A comparison of Poisson's ratio, lattice parameter a and elastic constant C33 in crystals of space group P3m1 that contain sulfur

This table reports calculated Poisson's ratio, lattice parameter a and elastic constant C33 for 13 crystals of space group P3m1 that contain sulfur. All values come from PBE calculations performed in GPAW 26.7.0.

\begin{tabular}{lrrr}
\hline
crystal & Poisson's ratio & a (Å) & C33 (GPa) \\
\hline
LaYS3 & 0.4006 & 4.52 & 63.87 \\
CdHgSeS & 0.3586 & 4.31 & 78.58 \\
CdHgS2 & 0.3582 & 4.22 & 84.52 \\
MgHgS2 & 0.3559 & 4.15 & 85.51 \\
Cd2HgSeS2 & 0.3538 & 4.27 & 81.93 \\
Cd2SeS & 0.3532 & 4.28 & 81.27 \\
Cd4TeSe2S & 0.3443 & 4.40 & 71.21 \\
ZnCd2SeS2 & 0.3418 & 4.12 & 100.43 \\
Cd2HgTe2S & 0.3416 & 4.52 & 68.20 \\
ZnCd2S3 & 0.3401 & 4.06 & 105.42 \\
CdZnS2 & 0.3305 & 4.00 & 115.09 \\
Zn5CdSeS5 & 0.3080 & 3.93 & 123.53 \\
ZnBeS2 & 0.2689 & 3.64 & 179.94 \\
\hline
\end{tabular}

Crystals with a higher elastic constant C33 tend to have a lower Poisson's ratio, although the trend is not without exceptions. One departure from the trend concerns CdHgS2 and Cd2HgTe2S. With 84.52 GPa against 68.20 GPa, CdHgS2 has the higher elastic constant C33, but its Poisson's ratio (0.3582) is higher than that of Cd2HgTe2S (0.3416). The mean Poisson's ratio is 0.3179 for the 5 entries that contain zinc and 0.3583 for all other entries. With a Poisson's ratio of 0.4006, LaYS3 stands at the top of the set. ZnBeS2 stands at the bottom, with 0.2689.